The values in the table are not measured but calculated: mean nearest-neighbour distance and density of states near the Fermi level for 13 crystals that contain tantalum, obtained with LDA in Quantum ESPRESSO 7.5. Unlike the other columns, the mean atomic mass comes straight from the formula and not from the calculations. Keep in mind that these calculations cannot show whether every crystal listed can actually be made, and some are known only on paper.

| crystal | structure | mean nearest-neighbour distance (Å) | mean atomic mass (u) | DOS within 0.2 eV of the Fermi level (states/eV per atom) |
|---|---|---|---|---|
| TiTa2 | Cmcm | 2.781 | 136.59 | 1.681 |
| TaAg3 | Cu3Au type | 2.864 | 126.14 | 1.762 |
| TaMo2 | P-3m1 | 2.713 | 124.28 | 0.501 |
| Ta3C2 | R3m | 2.146 | 113.37 | 0.424 |
| TaW2N3 | P-6m2 | 2.177 | 98.44 | 0.433 |
| TaN | wurtzite | 1.958 | 97.48 | 0.215 |
| TaWC2 | P4/mmm | 2.182 | 97.20 | 0.388 |
| Hf2TaC3 | P-3m1 | 2.247 | 95.66 | 0.231 |
| TaAl2 | I4/mmm | 2.763 | 78.30 | 0.636 |
| TiTaSi2Ge2 | F222 | 2.561 | 71.71 | 0.272 |
| TiTaSi2 | P4/mmm | 2.513 | 71.25 | 0.592 |
| TaNb3C2N2 | Cm | 2.076 | 63.96 | 0.426 |
| TiTaCN | P4/mmm | 2.149 | 63.71 | 0.330 |

In this set, no crystal has a density of states near the Fermi level above that of TaAg3 (1.762 states/eV per atom), and none has one below that of TaN (0.215 states/eV per atom). Crystals with a higher density of states near the Fermi level mostly have a larger mean nearest-neighbour distance as well. Check TaNb3C2N2 and Hf2TaC3 for yourself. TaNb3C2N2 has the higher density of states near the Fermi level (0.426 states/eV per atom, against 0.231 states/eV per atom for Hf2TaC3), yet its mean nearest-neighbour distance (2.076 Å) is smaller than that of Hf2TaC3 (2.247 Å). Comparing TaW2N3 with TiTaSi2Ge2 gives a further exception. With a density of states near the Fermi level of 0.433 states/eV per atom, TaW2N3 lies above TiTaSi2Ge2 at 0.272 states/eV per atom, so TaW2N3 has the higher density of states near the Fermi level. Even so, its mean nearest-neighbour distance of 2.177 Å is smaller than the 2.561 Å found for TiTaSi2Ge2.